Crystals of space group P2/m: minimum direct gap and volume per atom

The values of minimum direct gap and volume per atom in this table are calculated, not measured. They come from r2SCAN runs in VASP for 17 crystals of space group P2/m.

```
crystal      minimum direct gap (eV)  volume per atom (Å³)
Sc2AlInN4                       1.90                 11.02
GaCdS2Cl                        1.17                 23.16
ScAg2BiS4                       1.64                 20.91
Pb6Te5Se                        0.88                 33.96
Sc2AlGa3N6                      1.92                  9.98
BaSrZrHfO6                      4.14                 14.30
Sc4S3O3                         0.50                 15.82
YSc4BN6                         0.64                 11.39
YSc4GaN6                        0.72                 11.74
YSc4AlN6                        0.56                 11.56
Y2Sc2AlInN6                     1.30                 12.33
YSc2AlN4                        0.69                 11.62
YSc4InN6                        0.92                 12.20
ScInAg2S4                       1.81                 23.19
LaSc2AlN4                       0.69                 12.78
SnPb5Se6                        0.31                 29.13
Y4AsClO4                        1.58                 17.20
```

Knowing the minimum direct gap of a crystal in this table says little about its volume per atom.